The table lists 11 films that contain oxygen with their band gap and electron affinity, calculated with PBE+D3(BJ) in GPAW 26.7.0. The crystal structures had been relaxed beforehand with PBE.

```
crystal        crystal structure    film  band gap (eV)  electron affinity (eV)
BAsO4(100)                   I-4   4.6 Å          2.772                     3.6
GeO2(001)               P4_2/mnm   5.8 Å          2.254                     5.8
AlInO3(001)                 C2/m  11.7 Å          0.806                     5.5
ZnCdO2(11-20)                R3m   6.9 Å          0.932                     4.8
SnSiO4(100)              P-42_1m   9.1 Å          1.868                     5.5
AlGaO3(100)                 C2/m  17.7 Å          3.025                     3.8
SiO2(001)                 rutile   6.7 Å          2.350                     4.6
Ga2O3(0001)                 R-3c   4.5 Å          2.267                     3.9
SiGeO4(110)               C222_1  15.2 Å          4.125                     4.1
SiGeN2O(010)                  Cc   8.6 Å          2.307                     4.1
GaInO3(0001)                 R-3  19.1 Å          1.533                     4.7
```

The band gap ranges from 0.806 eV for AlInO3(001) to 4.125 eV for SiGeO4(110). The electron affinity and the band gap tend to move in opposite directions. An exception is GeO2(001): its electron affinity is larger than that of ZnCdO2(11-20) (5.8 eV against 4.8 eV), yet its band gap is larger (2.254 eV against 0.932 eV).